### Crystals of three elements: formation energies

I ran PBEsol calculations in GPAW for 9 crystals of three elements, and the table collects the resulting formation energies. The mean atomic mass is not a result of the calculations. I read it off the formula.

```
crystal           mean atomic mass (u)  formation energy (eV/atom)
CsScF4 (I-4m2)                      42                     -3.4498
TiGeO4 (R-3m)                       31                     -2.2718
Sc3AlN4 (C2/m)                      27                     -1.8108
NiPdSn2 (Pmc2_1)                   101                     -0.4108
Pd4Te5Se3 (P3m1)                   108                     -0.3546
Al8Cu3Pt (C222)                     50                     -0.3099
Ca2ZnAg (Amm2)                      63                     -0.2589
Mg3Cu8Pd (P-4m2)                    57                     -0.1556
InAu4Bi (P-6m2)                    185                      0.0160
```

The formation energy and the mean atomic mass largely move in step: the higher the one, the higher the other, as a rule. The tendency does not hold for Mg3Cu8Pd compared with Pd4Te5Se3. Although the formation energy of Mg3Cu8Pd is higher (-0.1556 eV/atom against -0.3546 eV/atom), its mean atomic mass, 57 u, is lower than the 108 u of Pd4Te5Se3. InAu4Bi has the highest formation energy here (0.0160 eV/atom), while CsScF4 sits at the other end with -3.4498 eV/atom.